### Calculated formation energy and volume per atom of crystals that contain zinc

The table below lists the formation energy and volume per atom of 9 crystals that contain zinc, all calculated with PET-MAD-S 1.6 in UPET.

<table>
<tr><th>crystal</th><th>structure</th><th>formation energy (eV/atom)</th><th>volume per atom (Å³)</th></tr>
<tr><td>ZnAg2GeH8</td><td>P3m1</td><td>0.432</td><td>13.640</td></tr>
<tr><td>Zn5Sn</td><td>R32</td><td>0.078</td><td>17.714</td></tr>
<tr><td>Zn3Sb2</td><td>Pn-3m</td><td>0.071</td><td>24.830</td></tr>
<tr><td>CaZn5</td><td>F-43m</td><td>-0.143</td><td>17.017</td></tr>
<tr><td>CaZn5</td><td>P6/mmm</td><td>-0.288</td><td>17.049</td></tr>
<tr><td>Zn3Te2Se</td><td>C2/m</td><td>-0.337</td><td>22.032</td></tr>
<tr><td>ZnSnSeS</td><td>R3m</td><td>-0.536</td><td>27.635</td></tr>
<tr><td>ZnCd3Se4</td><td>Pm</td><td>-0.779</td><td>27.202</td></tr>
<tr><td>Mg3Zn3CdHg5S12</td><td>P31m</td><td>-0.812</td><td>23.489</td></tr>
</table>

Among the entries, ZnAg2GeH8 has the highest formation energy at 0.432 eV/atom, while Mg3Zn3CdHg5S12 has the lowest, at -0.812 eV/atom. There is a general tendency for the volume per atom to be smaller in crystals whose formation energy is higher. This is not without exceptions. Zn5Sn, whose formation energy of 0.078 eV/atom is higher than that of CaZn5 (F-43m) (-0.143 eV/atom), has a volume per atom of 17.714 Å³, which is larger than the 17.017 Å³ of CaZn5 (F-43m). A further exception concerns Zn3Sb2 and CaZn5 (P6/mmm): Zn3Sb2 has the higher formation energy of the two, 0.071 eV/atom against -0.288 eV/atom, yet its volume per atom is larger than that of CaZn5 (P6/mmm), with 24.830 Å³ compared with 17.049 Å³. Among the 3 crystals that contain selenium, the formation energy averages -0.551 eV/atom, whereas the others give a mean of -0.110 eV/atom.